## Results for crystals of space group R3c: band gaps

For 11 crystals of space group R3c, we calculated the band gaps with LDA, using ABINIT 10.8.3. The results are collected in the table. Before these calculations, the structures had been relaxed with another method, PBEsol. You do not need a calculation for the mean atomic mass: it is determined by the formula alone.

| crystal | mean atomic mass (u) | band gap (eV) |
|---|---|---|
| ScAlO3 | 23.99 | 4.68 |
| YScO3 | 36.37 | 4.52 |
| AlGaO3 | 28.94 | 3.90 |
| ScGaO3 | 32.54 | 3.86 |
| LiNbO3 | 29.57 | 3.46 |
| ScBiO3 | 60.39 | 3.07 |
| NaNbO3 | 32.78 | 2.70 |
| AlInO3 | 37.96 | 2.41 |
| LiTaS3 | 56.81 | 0.55 |
| LiTaSe3 | 84.96 | 0.54 |
| LiOsO3 | 49.03 | 0.00 |

With 4.68 eV, the band gap of ScAlO3 is the largest in this table. The band gap of LiOsO3, 0.00 eV, is the smallest. If you compare the mean atomic mass and the band gap column, you will see that a higher mean atomic mass mostly goes with a smaller band gap.

Not every pair fits. Take YScO3 (mean atomic mass 36.37 u, band gap 4.52 eV) and LiNbO3 (mean atomic mass 29.57 u, band gap 3.46 eV): YScO3 has the higher mean atomic mass, yet its band gap is larger. On average, the band gap is 1.14 eV for the 4 crystals that contain lithium. For the remaining crystals it is 3.59 eV.